Mean nearest-neighbour distance, formation energy and density in a set of crystals that contain arsenic

This table covers 7 crystals that contain arsenic. For each crystal it gives the mean nearest-neighbour distance, formation energy and density. The values come from calculations with r2SCAN, run in VASP.

| crystal | structure | mean nearest-neighbour distance (Å) | formation energy (eV/atom) | density (g/cm³) |
|---|---|---|---|---|
| Li2SbAsO6 | R-3 | 1.895 | −1.8260 | 4.9 |
| Al2InAsN2 | P3m1 | 2.065 | −0.4886 | 4.7 |
| Al5GaAs3N3 | P3m1 | 2.079 | −0.5999 | 4.1 |
| SrAs2S6 | P-31m | 2.430 | −0.3938 | 3.4 |
| Al5GaSb2As4 | Cm | 2.489 | −0.4664 | 4.2 |
| CdPbAsP | I2_12_12_1 | 2.615 | −0.0237 | 6.2 |
| Hg3As2 | Pn-3m | 2.811 | 0.3413 | 9.1 |

In most cases, the crystal with the larger mean nearest-neighbour distance also has the higher formation energy. Al5GaAs3N3 and Al2InAsN2 go against this tendency. The mean nearest-neighbour distance of Al5GaAs3N3 is larger, at 2.079 Å against 2.065 Å. Yet its formation energy is lower, at −0.5999 eV/atom against −0.4886 eV/atom. No crystal in the table has a formation energy above that of Hg3As2, which is 0.3413 eV/atom. None has a formation energy below that of Li2SbAsO6, which is −1.8260 eV/atom.